For 7 point defects in crystals that contain oxygen, the maximum atomic spin moment and maximum gap near the Fermi level were calculated with PBEsol in Quantum ESPRESSO. The results are given in the following table. The geometries were taken from an earlier relaxation with PBE.

| crystal | crystal structure | defect | max. spin moment of an atom (μB) | max. gap near the Fermi level (eV) |
|---|---|---|---|---|
| TiVO3 | R-3 | Mn-doped, cell of 40 atoms | 3.717 | 0.21 |
| ZrO2 | P4_2/mnm | N interstitial, cell of 25 atoms | 0.313 | 1.32 |
| AlGaO3 | R-3 | Pb-doped, cell of 40 atoms | 0.135 | 1.76 |
| Li2TaNbO6 | R3 | Ta vacancy, cell of 39 atoms | 0.827 | 2.16 |
| Si2GeO6 | C2 | Sb-doped, cell of 36 atoms | 0.160 | 2.18 |
| Al2O3 | R-3c | Pb-doped, cell of 40 atoms | 0.142 | 2.78 |
| HfSiO4 | I-4m2 | Al-doped, +1% biaxial strain in the (001) plane, cell of 24 atoms | 0.113 | 4.65 |

The largest maximum atomic spin moment in the table belongs to Mn-doped TiVO3 (3.717 μB). The smallest belongs to Al-doped HfSiO4 (0.113 μB). A tendency is apparent: where the maximum gap near the Fermi level is larger, the maximum atomic spin moment is usually smaller. One exception is Sb-doped Si2GeO6, compared with Pb-doped AlGaO3. Although the maximum gap near the Fermi level of Sb-doped Si2GeO6 is larger (2.18 eV against 1.76 eV), its maximum atomic spin moment (0.160 μB) is larger than that of Pb-doped AlGaO3 (0.135 μB).